**Crystals of three elements: minimum direct gap and effective hole mass**

For this report, the minimum direct gap and effective hole mass of 14 crystals of three elements were calculated with r2SCAN+rVV10 using VASP 6.6.1, and the results are collected in the following table. The geometries were not relaxed as part of these calculations, but had been relaxed beforehand with r2SCAN. The column for mean atomic mass follows from the formula alone and is therefore not a calculated result.

```
crystal          structure  minimum direct gap (eV)  mean atomic mass (u)  hole mass (mₑ)
WSnO4                P2_13                     3.82                 61.09             4.5
TaVO5               P2_1/m                     2.03                 44.56             2.4
ZrGeO4              P2_1/c                     3.14                 37.98             1.9
Hf3SiO8               Immm                     3.26                 57.63             1.7
CaZrO3                P4mm                     4.41                 35.86             1.6
Zr3Ge3N8               P-6                     1.89                 43.12             1.3
Al3Ga5N8              P3m1                     3.00                 33.85             0.8
Mg2TaN3               C2/m                     1.89                 45.26             0.5
PbTiO3    cubic perovskite                     1.94                 60.61             0.4
TiCdN2                P3m1                     0.98                 47.07             0.4
B6P5N                   Cm                     2.06                 19.48             0.3
Ga3In2P5               R3m                     1.18                 59.37             0.2
NaCdSb              P4/nmm                     0.43                 85.72             0.2
Ge2SeS              P4/nmm                     0.71                 64.07             0.1
```

The minimum direct gap and the effective hole mass appear to be linked, since a larger minimum direct gap generally comes with a larger effective hole mass in this set. B6P5N does not follow this trend, however: its minimum direct gap is larger than that of Zr3Ge3N8 (2.06 eV against 1.89 eV), yet its effective hole mass, 0.3 mₑ, is smaller than the 1.3 mₑ of Zr3Ge3N8. Among the 6 crystals that contain oxygen, the effective hole mass averages 2.1 mₑ, whereas the other crystals average 0.5 mₑ. At 4.5 mₑ, the effective hole mass of WSnO4 is the largest in the table, whereas Ge2SeS has the smallest effective hole mass, with 0.1 mₑ.